# Films with (110) faces that contain carbon and their computed work function, surface energy and density of states near the Fermi level

Below are work function, surface energy and density of states near the Fermi level of 12 films with (110) faces that contain carbon. They come from PBE calculations run in VASP.

```
crystal         crystal structure    film  work function (eV)  surface energy (J/m²)  DOS within 0.2 eV of the Fermi level (states/eV per atom)
Ta2NbSiC2(110)               I4mm   6.6 Å                4.35                    1.8                                                       0.51
Sc2CN(110)                 P4/mmm   4.6 Å                4.09                    1.2                                                       0.57
ZrHfC2(110)                P4/mmm   9.4 Å                3.99                    1.7                                                       0.17
Ta2NbC3(110)               I4/mmm   6.7 Å                3.52                    1.5                                                       0.36
CaGa2C2(110)                 P2/m  10.2 Å                3.34                   −0.1                                                       0.24
Nb4V2C3(110)                 C2/m   6.0 Å                3.23                    3.0                                                       0.93
HfTaNbC3(110)                I4mm   4.5 Å                3.21                    1.7                                                       0.39
Hf6C5(110)                   C2/m   4.7 Å                3.09                    2.8                                                       0.74
ZrHfCN(110)                P4/mmm   9.2 Å                2.99                    1.4                                                       0.20
HfTiCN(110)                P4/mmm   4.5 Å                2.73                    1.5                                                       0.32
Hf5CN4(110)                  I4/m  10.2 Å                2.67                    2.1                                                       0.34
LaC2(110)                  I4/mmm   5.6 Å                2.21                    0.6                                                       0.32
```

The work function ranges from 2.21 eV for LaC2(110) to 4.35 eV for Ta2NbSiC2(110). The work function and the density of states near the Fermi level show no clear relation in this table. Consider Nb4V2C3(110) and HfTaNbC3(110). Their work function is almost equal, at 3.23 eV and 3.21 eV. Their density of states near the Fermi level is not, at 0.93 states/eV per atom and 0.39 states/eV per atom. The 3 crystals that contain tantalum have a mean work function of 3.69 eV. The others average 3.15 eV.